Overview of mean nearest-neighbour distance, formation energy and density of states near the Fermi level in crystals of space group I4_1/amd

All 6 crystals of space group I4_1/amd in the table were calculated in Quantum ESPRESSO with PBEsol, and the mean nearest-neighbour distance, formation energy and density of states near the Fermi level given are the resulting values.

```
crystal  mean nearest-neighbour distance (Å)  formation energy (eV/atom)  DOS within 0.2 eV of the Fermi level (states/eV per atom)
Al2Ir                                 2.5837                       -0.55                                                      0.395
TiNbC2                                2.1667                       -0.82                                                      0.285
Ta2N                                  2.1417                       -0.99                                                      0.397
TaNbN2                                2.1770                       -1.15                                                      0.421
Sc2N                                  2.2025                       -1.38                                                      0.980
Ti2N                                  2.0300                       -1.48                                                      0.413
```

On the whole, crystals with a higher density of states near the Fermi level have a lower formation energy, though the trend is not strict. Comparing Al2Ir and TiNbC2 shows an exception. The density of states near the Fermi level is higher for Al2Ir (0.395 states/eV per atom) than for TiNbC2 (0.285 states/eV per atom). The formation energy, however, is higher for Al2Ir (-0.55 eV/atom) than for TiNbC2 (-0.82 eV/atom). Al2Ir and Ta2N have almost the same density of states near the Fermi level (0.395 states/eV per atom and 0.397 states/eV per atom), but their formation energy differs clearly: -0.55 eV/atom against -0.99 eV/atom.